The table below covers 15 crystals that contain palladium. Its columns give the formation energy and mean nearest-neighbour distance. None of these values was measured. They come from optB88-vdW calculations in VASP.

```json
[
  {"crystal": "LiAl2Pd (Heusler)", "formation energy (eV/atom)": -0.648, "mean nearest-neighbour distance (Å)": 2.643},
  {"crystal": "Zr2PdSb3 (P-4m2)", "formation energy (eV/atom)": -0.599, "mean nearest-neighbour distance (Å)": 2.931},
  {"crystal": "HfAlPd (half-Heusler)", "formation energy (eV/atom)": -0.536, "mean nearest-neighbour distance (Å)": 2.682},
  {"crystal": "PdPtSi2 (P2_1/m)", "formation energy (eV/atom)": -0.533, "mean nearest-neighbour distance (Å)": 2.447},
  {"crystal": "GaPd5P (P4/mmm)", "formation energy (eV/atom)": -0.514, "mean nearest-neighbour distance (Å)": 2.534},
  {"crystal": "PdPtGe2 (Pmc2_1)", "formation energy (eV/atom)": -0.440, "mean nearest-neighbour distance (Å)": 2.524},
  {"crystal": "CoPd2PtGe4 (Pm)", "formation energy (eV/atom)": -0.369, "mean nearest-neighbour distance (Å)": 2.455},
  {"crystal": "PdRuGe2 (Pmc2_1)", "formation energy (eV/atom)": -0.321, "mean nearest-neighbour distance (Å)": 2.503},
  {"crystal": "GaAuPd2Sn (P3m1)", "formation energy (eV/atom)": -0.294, "mean nearest-neighbour distance (Å)": 2.642},
  {"crystal": "InPd5 (P-62m)", "formation energy (eV/atom)": -0.292, "mean nearest-neighbour distance (Å)": 2.807},
  {"crystal": "Ta3Pd (Pm-3n)", "formation energy (eV/atom)": -0.147, "mean nearest-neighbour distance (Å)": 2.670},
  {"crystal": "NiPd2Si6 (Immm)", "formation energy (eV/atom)": -0.144, "mean nearest-neighbour distance (Å)": 2.410},
  {"crystal": "Pd5Pt3 (R-3m)", "formation energy (eV/atom)": -0.027, "mean nearest-neighbour distance (Å)": 2.791},
  {"crystal": "InCuPd2 (P3m1)", "formation energy (eV/atom)": -0.006, "mean nearest-neighbour distance (Å)": 2.694},
  {"crystal": "Pd3Pt (P-6m2)", "formation energy (eV/atom)": 0.024, "mean nearest-neighbour distance (Å)": 2.765}
]
```

The largest mean nearest-neighbour distance belongs to Zr2PdSb3 (2.931 Å). The smallest mean nearest-neighbour distance belongs to NiPd2Si6 (2.410 Å). Knowing the mean nearest-neighbour distance of a crystal in this table does not tell you much about its formation energy.